**Maximum atomic spin moment and gap between filled and empty levels in a set of point defects in crystals that contain fluorine**

The table lists 9 point defects in crystals that contain fluorine with their maximum atomic spin moment and gap between filled and empty levels, calculated with PBEsol in VASP.

\begin{tabular}{lrrrr}
\hline
crystal & crystal structure & defect & max. spin moment of an atom (μB) & gap between filled and empty levels (eV) \\
\hline
RbBF4 & Cmcm & F vacancy (site 2 of 2), cell of 35 atoms & 0.29 & 1.530 \\
LiF & rock salt & Se-doped, cell of 32 atoms & 0.49 & 0.688 \\
NaLi4F5 & I4/mmm & Cd-doped, cell of 50 atoms & 0.32 & 0.276 \\
Mg3ZnF8 & Immm & F vacancy (site 1 of 3), cell of 35 atoms & 0.04 & 0.191 \\
K2PtF6 & P-3m1 & 16.7\% O & 0.53 & 0.069 \\
NaIO2F2 & Cmcm & Hg-doped, cell of 24 atoms & 0.41 & 0.047 \\
CaHF & half-Heusler & La-doped, cell of 24 atoms & 0.24 & 0.000 \\
CaMgF4 & P4/mmm & Ag-doped, cell of 24 atoms & 0.56 & 0.000 \\
CaPdF6 & R-3 & Lu-doped, cell of 32 atoms & 0.21 & 0.000 \\
\hline
\end{tabular}

The gap between filled and empty levels does not follow the maximum atomic spin moment in any clear way here.